Table of distance to the site's neighbours and change in volume per atom for point defects in crystals that contain iron

The following entries cover 9 point defects in crystals that contain iron. Their distance to the site's neighbours and change in volume per atom are calculated values, obtained with CHGNet 0.3.0 in the chgnet package.

| crystal | crystal structure | defect | mean distance to neighbours (Å) | change in volume (%) |
|---|---|---|---|---|
| FeB4 | Pnnm | 12.5% P | 1.9422 | 16.06 |
| LiLa2FeO6 | R-3 | 8.33% S | 2.2887 | 6.91 |
| Fe | bcc | 3.12% Zn | 2.5096 | 0.53 |
| FeNi | P4/mmm | 6.25% Cu | 2.5339 | 0.36 |
| FeS2 | Pa-3 | 6.25% P | 2.2464 | 0.35 |
| FeNiPt | P3m1 | 11.1% Co, −1% biaxial strain in the (0001) plane | 2.5999 | 0.01 |
| FePt3 | P4/mmm | Cu-doped, cell of 32 atoms | 2.7331 | -0.49 |
| Ga3Fe | P4_2/mnm | 12.5% Mn | 2.4864 | -0.92 |
| BaFe2As2 | I4/mmm | Ca-doped, cell of 25 atoms | 3.6949 | -2.02 |

- As a rule, though not without exceptions, the crystals whose change in volume per atom is larger have the smaller distance to the site's neighbours.
- Compared with FeS2 with 6.25% P, Fe with 3.12% Zn has the larger change in volume per atom (0.53 % against 0.35 %) and yet the larger distance to the site's neighbours (2.5096 Å against 2.2464 Å).
- Another exception concerns FeNi with 6.25% Cu and Ga3Fe with 12.5% Mn. Of the two, FeNi with 6.25% Cu has the larger change in volume per atom, 0.36 % as opposed to -0.92 %, whereas its distance to the site's neighbours is larger: 2.5339 Å for FeNi with 6.25% Cu and 2.4864 Å for Ga3Fe with 12.5% Mn.
- Of the crystals listed, FeB4 with 12.5% P has the largest change in volume per atom, at 16.06 %, and Ca-doped BaFe2As2 the smallest, at -2.02 %.